### Table of transverse speed of sound and shear modulus for crystals of space group Cm

For 9 crystals of space group Cm I calculated the transverse speed of sound and shear modulus with PET-MAD-S 1.6, running the calculations in UPET. The table lists the results. Note on the mean atomic mass: it is derived from the formula, not from the calculations.

| crystal | transverse speed of sound (km/s) | shear modulus (GPa) | mean atomic mass (u) |
|---|---|---|---|
| KLi3Tl2I3Br3 | 1.276 | 8 | 90.8 |
| Sr2Pb2Bi2AsCl3 | 1.289 | 10 | 118.9 |
| Al4InSb2As3 | 2.690 | 31 | 69.1 |
| Al3GaSb3P | 2.732 | 31 | 68.4 |
| AlGaIn3P5 | 2.956 | 37 | 59.6 |
| Ta3NbAs2P2 | 3.130 | 104 | 105.9 |
| SiGe | 3.493 | 48 | 50.4 |
| HfMo2N3 | 3.768 | 151 | 68.7 |
| Ca2Mg4AsN3 | 4.033 | 51 | 29.4 |

Crystals with a higher transverse speed of sound mostly have a higher shear modulus as well. Compare SiGe with Ta3NbAs2P2. With 3.493 km/s against 3.130 km/s, SiGe has a higher transverse speed of sound, yet its shear modulus of 48 GPa is lower than the 104 GPa of Ta3NbAs2P2. I find the highest shear modulus for HfMo2N3 (151 GPa) and the lowest shear modulus for KLi3Tl2I3Br3 (8 GPa).

These results do not establish that all of the crystals can be produced. Some of them have so far only been described on paper.